**Computed maximum atomic spin moment and distance to the site's neighbours for antimony-doped crystals**

For 7 antimony-doped crystals, the maximum atomic spin moment and distance to the site's neighbours were calculated in GPAW with PBEsol, and the table collects the results.

| crystal | crystal structure | defect | max. spin moment of an atom (μB) | mean distance to neighbours (Å) |
|---|---|---|---|---|
| Si2GeN4 | P2_1/m | Sb-doped, cell of 28 atoms | 0.17 | 2.0235 |
| GeC3O8 | C2 | Sb-doped, cell of 24 atoms | 0.17 | 2.0182 |
| Si3GeO8 | C2 | Sb-doped, cell of 24 atoms | 0.19 | 1.9673 |
| SnF2 | P4_12_12 | Sb-doped, cell of 24 atoms | 0.26 | 2.1467 |
| PbF2 | fluorite | Sb-doped, cell of 24 atoms | 0.31 | 2.7407 |
| Ca3VAs2C | P-6m2 | Sb-doped, cell of 28 atoms | 1.49 | 2.5327 |
| CrGeTe3 | – | Sb-doped, sheet, cell of 30 atoms | 2.73 | 2.8131 |

Sb-doped CrGeTe3 had the largest distance to the site's neighbours, 2.8131 Å, and Sb-doped Si3GeO8 the smallest, 1.9673 Å. A larger maximum atomic spin moment tended to go with a larger distance to the site's neighbours. Sb-doped Si3GeO8 and Sb-doped Si2GeN4 went against this. Sb-doped Si3GeO8 had the larger maximum atomic spin moment, 0.19 μB against 0.17 μB, but its distance to the site's neighbours, 1.9673 Å, was smaller than the 2.0235 Å of Sb-doped Si2GeN4.